## Computed values of work function and density of states near the Fermi level for sheets that contain molybdenum

For 8 sheets that contain molybdenum, the work function and density of states near the Fermi level were computed at the r2SCAN+rVV10 level with VASP 6.6.1. The results are collected in the table. The crystal structures were relaxed beforehand with r2SCAN+D3(BJ).

```
crystal,form,work function (eV),DOS within 0.2 eV of the Fermi level (states/eV per atom)
WMoTe4,2 layers,4.702,0.16
MoTe2,2 layers,4.721,0.20
TaWMo2S8,single layer,5.924,0.24
VWMoS6,single layer,5.926,0.38
NbMoS4,2 layers,6.232,0.46
TaMoSe4,2 layers,5.664,0.52
ReMoS4,single layer,4.592,0.54
NbMoSe4,single layer,5.677,0.55
```

For these crystals, the density of states near the Fermi level cannot be judged from the work function, as no clear trend is seen. Of all entries, the density of states near the Fermi level is highest for NbMoSe4 (0.55 states/eV per atom) and lowest for WMoTe4 (0.16 states/eV per atom).